On the surface energy and band gap of films with (100) faces that contain phosphorus

The following table gives calculated values of the surface energy and band gap for 17 films with (100) faces that contain phosphorus. All calculations were carried out with PBE in VASP.

```
crystal         crystal structure    film  surface energy (J/m²)  band gap (eV)
Al5As4P(100)                 Imm2   4.0 Å                  0.593           2.03
Al3PN2(100)                  Imm2   5.0 Å                  1.323           1.13
Ga6AsP5(100)                   C2   5.9 Å                  0.780           0.40
ScPO4(100)                    I-4   5.7 Å                  0.367           4.74
In5AsP4(100)                 Imm2   6.4 Å                  0.591           0.70
MnP(100)                     Pnma   7.8 Å                  2.431           0.00
Ga5AsP4(100)                 Imm2   7.9 Å                  0.698           1.26
Co2ReWP2(100)              Pmn2_1   7.6 Å                  2.364           0.00
CoWP(100)                    Pnma  11.6 Å                  2.831           0.00
LaY3P4(100)                I4/mmm  14.4 Å                  0.648           0.00
Al4GaP5(100)                  I-4   4.4 Å                  1.125           0.76
Al5AsP4(100)                  I-4  17.6 Å                  1.451           0.58
In3SbP2(100)                 Imm2   8.7 Å                  0.441           1.04
GaIn2AsP2(100)               Imm2   8.3 Å                  0.552           1.23
Nb2AsP(100)                  Imm2   8.5 Å                  2.377           0.00
YCoCuP2(100)                I-4m2   5.8 Å                  1.443           0.00
In5As2P3(100)               I-4m2   6.4 Å                  0.560           0.56
```

In most cases, a crystal with a larger band gap than another had a lower surface energy. One exception was Al5AsP4(100): its band gap was larger than that of LaY3P4(100) (0.58 eV against 0.00 eV), yet its surface energy, 1.451 J/m², was higher than the 0.648 J/m² of LaY3P4(100).